We calculated the band gaps of 14 crystals that contain selenium with PBE0, using VASP, and collected the results in this table. The structures used here come from an earlier relaxation with PBEsol. The mean atomic mass isn't a calculated result. It follows directly from the formula.

| crystal | structure | band gap (eV) | mean atomic mass (u) |
|---|---|---|---|
| Hg5Te3Se2 | I-4m2 | 0.4 | 154 |
| Zn2CdTeSe2 | P3m1 | 2.2 | 88 |
| CdHgTeSe | P3m1 | 1.1 | 130 |
| RuTeSe | P2_13 | 1.8 | 103 |
| MgHgTeSe | Pmm2 | 1.9 | 108 |
| CdPbSeS | R3m | 1.8 | 108 |
| Cd4TeSe2S | P3m1 | 1.6 | 96 |
| Zn5Te3Se2 | I-4m2 | 2.6 | 87 |
| Zn6Te3Se2S | P3m1 | 2.2 | 80 |
| Sn4Se5S3 | P1 | 2.9 | 80 |
| Cd2TeSe | R3m | 1.7 | 108 |
| MgHg3Se2S2 | R3m | 1.1 | 106 |
| MgSc4CdSe8 | F-43m | 2.4 | 68 |
| Zn5Se2S3 | R3m | 3.3 | 58 |

The largest band gap in the table belongs to Zn5Se2S3, at 3.3 eV, and the smallest band gap belongs to Hg5Te3Se2, at 0.4 eV. In most cases, the crystals with a higher mean atomic mass show a smaller band gap. Not every pair fits. The mean atomic mass of MgHgTeSe is higher than that of Cd4TeSe2S (108 u against 96 u), and still the band gap of MgHgTeSe is larger (1.9 eV against 1.6 eV). A further case is CdPbSeS compared with MgHg3Se2S2. With 108 u against 106 u, the mean atomic mass of CdPbSeS is higher, yet its band gap is larger: 1.8 eV for CdPbSeS and 1.1 eV for MgHg3Se2S2. On average, the band gap is 1.1 eV for the 4 crystals that contain mercury and 2.2 eV for the rest.